What follows is a table of 10 point defects in crystals that contain niobium. The maximum shift of a host atom and defect formation energy given for each were calculated in UPET with PET-OMAD-S.

```json
[
  {"crystal": "Ti4Nb3Al9", "crystal structure": "P4/mmm", "defect": "Al vacancy (next to 8 Al and 4 Ti), cell of 31 atoms", "max. shift of a host atom (Å)": 0.037, "defect formation energy (eV)": 1.474},
  {"crystal": "Nb2W3", "crystal structure": "I4/mmm", "defect": "W vacancy (next to 8 W), cell of 24 atoms", "max. shift of a host atom (Å)": 0.034, "defect formation energy (eV)": 4.130},
  {"crystal": "Ti3NbB4", "crystal structure": "Pm", "defect": "Nb-on-Ti antisite (site 2 of 3), −2.4% biaxial strain in the (010) plane, cell of 32 atoms", "max. shift of a host atom (Å)": 0.024, "defect formation energy (eV)": -0.027},
  {"crystal": "Nb2CN", "crystal structure": "Imma", "defect": "N-on-C antisite (site 2 of 2), cell of 32 atoms", "max. shift of a host atom (Å)": 0.077, "defect formation energy (eV)": -1.341},
  {"crystal": "TaNbO5", "crystal structure": "Pmm2", "defect": "Nb-on-Ta antisite (5-fold site), cell of 28 atoms", "max. shift of a host atom (Å)": 0.012, "defect formation energy (eV)": 0.627},
  {"crystal": "TiTa2NbAl12", "crystal structure": "Pmmm", "defect": "Ta-on-Al antisite (site 2 of 6), cell of 32 atoms", "max. shift of a host atom (Å)": 0.075, "defect formation energy (eV)": 0.913},
  {"crystal": "NbW2", "crystal structure": "I4/mmm", "defect": "H interstitial, −1.6% biaxial strain in the (001) plane, cell of 28 atoms", "max. shift of a host atom (Å)": 0.085, "defect formation energy (eV)": 0.108},
  {"crystal": "Nb", "crystal structure": "bcc", "defect": "N interstitial, cell of 33 atoms", "max. shift of a host atom (Å)": 0.390, "defect formation energy (eV)": -2.532},
  {"crystal": "TaNbP2", "crystal structure": "Imm2", "defect": "Nb-on-Ta antisite, cell of 32 atoms", "max. shift of a host atom (Å)": 0.003, "defect formation energy (eV)": -0.158},
  {"crystal": "TaNb3N4", "crystal structure": "P-6m2", "defect": "Ta-on-Nb antisite (site 2 of 2), cell of 32 atoms", "max. shift of a host atom (Å)": 0.014, "defect formation energy (eV)": 0.069}
]
```

The defect formation energy spans a range from −2.532 eV for the N interstitial in Nb up to 4.130 eV for the W vacancy in Nb2W3. Between the maximum shift of a host atom and the defect formation energy no clear relation can be seen in this table. The energies below are for neutral defects, with the pure elements serving as the source and sink of atoms.